### Computed Fermi velocity and density of states near the Fermi level of crystals that contain antimony

Listed are 7 crystals that contain antimony with their Fermi velocity and density of states near the Fermi level, all calculated with r2SCAN as implemented in VASP 6.6.1. All crystal structures are those relaxed with PBE before the present runs.

```
crystal           mean Fermi velocity (×10⁵ m/s)  DOS within 0.2 eV of the Fermi level (states/eV per atom)
SnPbBiSb (R3m)                               6.8                                                       0.50
HgSbS2 (R-3m)                                6.4                                                       0.48
In3Sb (Pmm2)                                 8.9                                                       0.46
PdSb (NiAs type)                             7.9                                                       0.45
NiCuSb2 (P-3m1)                              7.6                                                       0.36
InAu2Sb (P-6m2)                              9.7                                                       0.34
HgSiSb2 (R3m)                                4.5                                                       0.32
```

No clear link between density of states near the Fermi level and Fermi velocity appears among these crystals.